Listed below are formation energy, elastic constant C12 and Young's modulus of 13 crystals of space group P-6. Every value was calculated with PET-OMat-S using UPET.

| crystal | formation energy (eV/atom) | C12 (GPa) | Young's modulus (GPa) |
|---|---|---|---|
| Ta2NbN3 | −1.14 | 212.97 | 440 |
| Ta2NbV3N6 | −1.08 | 222.52 | 401 |
| TaNbVN3 | −1.02 | 215.51 | 361 |
| V3Al3N8 | −0.91 | 142.35 | 123 |
| TiCrN2 | −0.83 | 212.12 | 302 |
| TaCrN2 | −0.71 | 237.52 | 275 |
| Ni3Pt3Si2Ge | −0.55 | 161.03 | 149 |
| Ni6Si2Ge | −0.47 | 146.57 | 155 |
| Ni3Mo3SiGe2 | −0.26 | 130.99 | 231 |
| CuPb2S3 | −0.19 | 56.41 | 10 |
| CdW6PbSe6 | −0.17 | 19.71 | 51 |
| Ta2NbC3 | −0.15 | 194.48 | 311 |
| Si3Pb3N8 | 0.09 | 85.99 | 131 |

The Young's modulus and the elastic constant C12 tend to rise together: a crystal whose Young's modulus is higher usually has a higher elastic constant C12. Ta2NbN3 runs against this: its Young's modulus is higher than that of TaCrN2 (440 GPa against 275 GPa), yet its elastic constant C12, 212.97 GPa, is lower than the 237.52 GPa of TaCrN2.